### Density of states near the Fermi level and minimum optical phonon frequency of crystals of three elements

The following table contains calculated values: the density of states near the Fermi level and minimum optical phonon frequency of 9 crystals of three elements, obtained with optPBE-vdW in VASP 6.6.1.

\begin{tabular}{lrrr}
\hline
crystal & structure & DOS within 0.2 eV of the Fermi level (states/eV per atom) & min. optical phonon at Γ (cm⁻¹) \\
\hline
CdGeN2 & R-3m & 0.184 & 76 \\
ZrHfN2 & P6\_3/mmc & 0.092 & 79 \\
InCu2Au & P4/mmm & 0.277 & 42 \\
InAg2Au & P4/mmm & 0.309 & 61 \\
SrAgO2 & P4/mmm & 0.167 & 88 \\
AlWS4 & Cmmm & 0.613 & -144 \\
InAuPd2 & P4/mmm & 0.174 & 89 \\
La2BiTe & I4\_1/amd & 0.571 & 44 \\
Ga2TeSe2 & R3m & 0.317 & -69 \\
\hline
\end{tabular}

InAuPd2 shows the highest minimum optical phonon frequency in the table (89 cm⁻¹), while the lowest belongs to AlWS4 (−144 cm⁻¹). In general, a higher minimum optical phonon frequency goes together with a lower density of states near the Fermi level. Not every pair follows this pattern. For InAuPd2 the minimum optical phonon frequency is 89 cm⁻¹ and for ZrHfN2 it is 79 cm⁻¹, so InAuPd2 has the higher minimum optical phonon frequency, yet the density of states near the Fermi level of InAuPd2, 0.174 states/eV per atom, is higher than the 0.092 states/eV per atom of ZrHfN2.

In the table of phonon frequencies, a negative value denotes an imaginary frequency. Its presence means that the structure is not stable in this form.